Calculated with PBEsol in the unnamed code: lattice parameter a, bulk modulus and estimated Vickers hardness of 13 crystals of space group P3m1 that contain arsenic.

| crystal | a (Å) | bulk modulus (GPa) | estimated Vickers hardness (GPa) |
|---|---|---|---|
| In6Sb3As2P | 4.43 | 49.15 | 4 |
| In6SbAs5 | 4.36 | 52.81 | 4 |
| GaIn3As4 | 4.22 | 57.59 | 4 |
| AlIn5As2P4 | 4.14 | 58.70 | 4 |
| AlGa3In2As6 | 4.10 | 63.61 | 5 |
| Al6SbAs4P | 4.03 | 69.96 | 6 |
| Al6SbAs3P2 | 4.01 | 72.11 | 6 |
| GaAl3As4 | 4.00 | 71.52 | 6 |
| Ga4B2Sb3As3 | 3.97 | 67.01 | 5 |
| Ga2AsP | 3.91 | 76.93 | 7 |
| Ga2BSbAs2 | 3.89 | 77.86 | 8 |
| Ga3InAs2N2 | 3.63 | 87.63 | 6 |
| B3Sb2As | 3.58 | 114.22 | 15 |

114.22 GPa for B3Sb2As is the highest bulk modulus listed. The lowest is 49.15 GPa, for In6Sb3As2P. Lattice parameter a and bulk modulus tend to move in opposite directions. A larger lattice parameter a usually comes with a lower bulk modulus. Al6SbAs3P2 and Ga4B2Sb3As3 go against this. Al6SbAs3P2 has the larger lattice parameter a (4.01 Å against 3.97 Å), yet its bulk modulus is higher: 72.11 GPa against 67.01 GPa.